Volume per atom and density across crystals of space group R-3m

The values in this table are volume per atom and density for 13 crystals of space group R-3m, calculated in Quantum ESPRESSO 7.5 at the LDA level. The mean atomic mass column comes from the chemical formula alone, not from the calculations.

| crystal | mean atomic mass (u) | volume per atom (Å³) | density (g/cm³) |
|---|---|---|---|
| Ba2AsCl | 96.3 | 33.7 | 4.7 |
| NaSbTe2 | 100.0 | 29.8 | 5.6 |
| Sb | 121.8 | 29.3 | 6.9 |
| Sb2TeSe2 | 105.8 | 27.0 | 6.5 |
| As | 74.9 | 20.5 | 6.1 |
| Li2BrCl | 32.3 | 17.0 | 3.2 |
| Hf2Al3Au | 105.8 | 16.6 | 10.6 |
| ZrNCl | 46.9 | 16.5 | 4.7 |
| AlRu | 64.0 | 13.5 | 7.9 |
| BaSrZnMoO6 | 48.2 | 12.4 | 6.5 |
| Al4C3 | 20.6 | 11.2 | 3.0 |
| TaNbC2 | 74.5 | 10.8 | 11.5 |
| InAlN2 | 42.5 | 10.1 | 7.0 |

- Looking at the volume per atom, the range runs from 10.1 Å³ for InAlN2 up to 33.7 Å³ for Ba2AsCl.
- Crystals with a larger volume per atom tend to have a higher mean atomic mass as well, though this is a tendency rather than a strict rule.
- Li2BrCl and TaNbC2 are a case where the trend breaks. Although Li2BrCl has the larger volume per atom, at 17.0 Å³ versus 10.8 Å³, its mean atomic mass is lower, at 32.3 u versus 74.5 u.
- Sb2TeSe2 and Ba2AsCl break the pattern as well. Although Ba2AsCl has the larger volume per atom (33.7 Å³, compared with 27.0 Å³ for Sb2TeSe2), its mean atomic mass of 96.3 u is lower than the 105.8 u of Sb2TeSe2.